Calculations with SevenNet-l3i5 in SevenNet supply the elastic constant C33, Young's modulus and elastic constant C13 of 11 crystals of space group P6/mmm, and the table collects the results.

| crystal | C33 (GPa) | Young's modulus (GPa) | C13 (GPa) |
|---|---|---|---|
| WO3 | 537.6 | 252 | 23.1 |
| TiCo6Si6 | 510.8 | 233 | 160.0 |
| MoO3 | 462.2 | 220 | 14.1 |
| MgCo6Si6 | 518.8 | 216 | 129.2 |
| ZrIr3B2 | 311.7 | 211 | 252.6 |
| TiAl6Co6 | 330.8 | 186 | 90.2 |
| FeCoSn2 | 187.2 | 105 | 66.7 |
| SrHfCu10 | 180.0 | 98 | 81.9 |
| InNi3Sn2 | 197.7 | 95 | 75.7 |
| FePdSn2 | 128.2 | 75 | 68.8 |
| LaRu3Pb2 | 184.8 | 75 | 107.0 |

The table suggests that the elastic constant C33 follows the Young's modulus in the same direction, so that a higher Young's modulus generally goes along with a higher elastic constant C33. Compare TiCo6Si6 with MgCo6Si6: TiCo6Si6 has the higher Young's modulus, 233 GPa against 216 GPa, while its elastic constant C33 of 510.8 GPa is lower than the 518.8 GPa of MgCo6Si6. Among the crystals in the table, 3 contain tin. Their mean Young's modulus is 92 GPa, whereas the mean for the others is 186 GPa.